The table lists 16 crystals that contain tin. For each crystal it gives the volume per atom and elastic constant C33. All values were calculated with SevenNet-0 in SevenNet.

\begin{tabular}{lrrr}
\hline
crystal & structure & volume per atom (Å³) & C33 (GPa) \\
\hline
Zr2SiSnO8 & I-4m2 & 12.527 & 382.85 \\
GeSn2N4 & R3m & 12.611 & 297.48 \\
Sr2IrSnO6 & P4/mmm & 13.354 & 272.18 \\
GeSn6C5 & P3m1 & 18.068 & 150.23 \\
Zr2SnPbO6 & R3m & 15.304 & 133.71 \\
NiAu2Sn3 & R-3c & 21.667 & 123.93 \\
CoNi2Sn6 & I4/mmm & 20.593 & 118.04 \\
HfSnS4 & R-3m & 21.140 & 117.39 \\
NiAgSn2 & P-3m1 & 20.487 & 100.22 \\
Si3Sn & R3m & 23.451 & 96.11 \\
CdSnS3 & R32 & 22.892 & 88.25 \\
SiGeSn2 & P3m1 & 28.776 & 81.98 \\
ZrHfSnSe6 & P3m1 & 24.887 & 72.41 \\
Mg2SiSnAs4 & I-4 & 26.303 & 56.70 \\
Sn3TeSe2 & P-3m1 & 29.358 & 53.29 \\
Sn2TeSe & R-3m & 30.197 & 50.90 \\
\hline
\end{tabular}

Zr2SiSnO8 has the highest elastic constant C33 in the table, at 382.85 GPa. Sn2TeSe has the lowest, at 50.90 GPa. The volume per atom mostly falls as the elastic constant C33 grows. A few crystals may break this pattern. Compare NiAu2Sn3 with NiAgSn2. The elastic constant C33 is higher for NiAu2Sn3, at 123.93 GPa against 100.22 GPa. The volume per atom of NiAu2Sn3, 21.667 Å³, is nevertheless larger than that of NiAgSn2, 20.487 Å³. Consider the 3 crystals that contain oxygen. On average their elastic constant C33 is 262.91 GPa. The other crystals average 108.23 GPa.